We ran PBE+D3(BJ) calculations in VASP 6.6.1 on 8 crystals of space group I4/mmm, and what you see in the table are the resulting density and volume per atom. The mean atomic mass column is just worked out from the formula of each crystal.

```
crystal   mean atomic mass (u)  density (g/cm³)  volume per atom (Å³)
Hg                         201             12.9                 25.76
PbSe                       143              8.2                 28.85
SrPd2As2                    90              7.7                 19.50
Br                          80              4.6                 28.91
Cu                          64              9.3                 11.40
YNi2P2                      54              6.5                 13.63
TiAl3                       32              3.5                 15.28
Na                          23              1.1                 33.94
```

The density spans from 1.1 g/cm³ for Na up to 12.9 g/cm³ for Hg. If you sort by mean atomic mass, you'll see that the density mostly goes up along with it, so a higher mean atomic mass tends to come with a higher density. If you compare SrPd2As2 with Cu, it goes against the trend. SrPd2As2 has the higher mean atomic mass (90 u against 64 u), and still its density (7.7 g/cm³) is lower than that of Cu (9.3 g/cm³). Although the atoms of SrPd2As2 are heavier, it is the less dense of the two. The reason is that they take up more room: 19.50 Å³ per atom against 11.40 Å³ for Cu, and density is mean atomic mass divided by volume per atom.